# Table of calculated minimum direct gaps for crystals of three elements

Calculations with LDA, carried out in Quantum ESPRESSO 7.5, provided the minimum direct gaps of the 7 crystals of three elements given in the table. The geometries were not relaxed in these calculations but had been optimized earlier with r2SCAN. Mean atomic masses were obtained from the chemical formulas rather than from the calculations.

```
crystal,structure,minimum direct gap (eV),mean atomic mass (u)
Y2Br3N,Ibam,2.80,71.9
Zn5SeS4,I-4m2,1.62,53.4
CsCN,Amm2,5.07,53.0
LaCrO3,R-3c,1.15,47.8
TaAlO4,P2/c,3.83,45.3
Zn7CdO8,P3m1,0.20,43.6
ScOF,P2_1/c,4.54,26.7
```

The minimum direct gap is largest for CsCN (5.07 eV) and smallest for Zn7CdO8 (0.20 eV). No clear relation between the minimum direct gap and the mean atomic mass is apparent in this table.